Band gaps for a set of crystals of four elements

We calculated the band gaps of 11 crystals of four elements with RPBE. The runs were done in GPAW 26.7.0. The table shows the results. Before these calculations, the structures were relaxed with PBE. The mean atomic mass comes from the formula, not from the calculations.

| crystal | structure | band gap (eV) | mean atomic mass (u) |
|---|---|---|---|
| MgCd2Sn3O6 | P3m1 | 0.0 | 58.4 |
| MnCoPd3Pt3 | P-4m2 | 0.0 | 127.3 |
| In3Ge2BiSe8 | C222 | 0.0 | 95.0 |
| Zr2HfTiS8 | C2/m | 0.2 | 55.4 |
| CuPbOF | P4/nmm | 0.3 | 76.4 |
| K2FeAgF6 | Fm-3m | 0.7 | 35.6 |
| ZrTiGe2O8 | P-42m | 1.5 | 34.4 |
| CsYTi2O6 | P4/mmm | 1.6 | 41.4 |
| MnH4Br2O2 | C2/m | 2.3 | 27.9 |
| LaGa2BiO6 | I-42m | 2.5 | 58.3 |
| Na2Li4MnCl8 | I4/mmm | 2.5 | 27.5 |

Compare MgCd2Sn3O6 (mean atomic mass 58.4 u) with LaGa2BiO6 (mean atomic mass 58.3 u). The mean atomic mass is nearly the same. The band gap is not: 0.0 eV against 2.5 eV. Crystals with a higher mean atomic mass mostly have a smaller band gap. The tendency does not hold for LaGa2BiO6 and ZrTiGe2O8. The mean atomic mass of LaGa2BiO6 is higher (58.3 u, against 34.4 u for ZrTiGe2O8). Its band gap is larger (2.5 eV, against 1.5 eV).